### Distance to the site's neighbours, change in volume per atom and maximum gap near the Fermi level for a set of niobium-doped crystals that contain oxygen

The table lists the distance to the site's neighbours, change in volume per atom and maximum gap near the Fermi level of 6 niobium-doped crystals that contain oxygen, calculated with PBE in the unnamed code.

```
crystal     crystal structure                      defect  mean distance to neighbours (Å)  change in volume (%)  max. gap near the Fermi level (eV)
Zr3TiO8                 I-42m  Nb-doped, cell of 48 atoms                           1.9795                  -0.3                               3.036
Zr4HfO10                 I4/m  Nb-doped, cell of 60 atoms                           2.1884                  -0.2                               2.525
ZrHfTi2O8                Pmm2  Nb-doped, cell of 24 atoms                           2.0153                   1.6                               2.275
Zr3HfO8                 P-4m2  Nb-doped, cell of 48 atoms                           2.0056                  -0.3                               3.337
SnSiO4                   Cmmm  Nb-doped, cell of 24 atoms                           2.0425                  -0.2                               2.021
ZrHfSiGeO8                I-4  Nb-doped, cell of 48 atoms                           2.1902                  -0.6                               2.632
```

The change in volume per atom ranges from -0.6 % for Nb-doped ZrHfSiGeO8 to 1.6 % for Nb-doped ZrHfTi2O8. A larger change in volume per atom is, for most entries, accompanied by a smaller maximum gap near the Fermi level. Compared with Nb-doped ZrHfSiGeO8, Nb-doped Zr3HfO8 combines a larger change in volume per atom (-0.3 % versus -0.6 %) with a larger maximum gap near the Fermi level (3.337 eV versus 2.632 eV), contrary to the tendency stated above.